Computed values of bulk modulus and elastic constant C11 for crystals of four elements

For 10 crystals of four elements, the bulk modulus and elastic constant C11 were calculated with PET-OMat-S, using UPET. The results are given in the table below.

| crystal | structure | bulk modulus (GPa) | C11 (GPa) |
|---|---|---|---|
| MgPb2Se2S | P3m1 | 49.79 | 75.93 |
| Fe8Si6GeSn | R3 | 178.85 | 320.81 |
| BeAg2SnSe4 | I-4 | 50.01 | 68.04 |
| NdFeCuSi3 | P-6m2 | 126.53 | 190.59 |
| CoNiMo2Si2 | R-3m | 179.24 | 200.74 |
| EuGaNi2Si | I4mm | 91.41 | 140.39 |
| Ti3Co3SiGe2 | P-6 | 167.87 | 260.61 |
| LiZr4AlC2 | P-6m2 | 65.74 | 195.39 |
| Mn2Al2GaSi | P4mm | 121.26 | 183.25 |
| ZnCdHgS3 | P3m1 | 55.13 | 84.13 |

The highest bulk modulus in the table belongs to CoNiMo2Si2, at 179.24 GPa, and the lowest to MgPb2Se2S, at 49.79 GPa. Crystals with a higher bulk modulus tend to have a higher elastic constant C11 as well. An exception is found in Mn2Al2GaSi and LiZr4AlC2: although the bulk modulus of Mn2Al2GaSi is higher (121.26 GPa against 65.74 GPa), its elastic constant C11 is lower than that of LiZr4AlC2 (183.25 GPa against 195.39 GPa). Although the bulk modulus of Fe8Si6GeSn (178.85 GPa) is close to that of CoNiMo2Si2 (179.24 GPa), their elastic constant C11 differs clearly: 320.81 GPa against 200.74 GPa.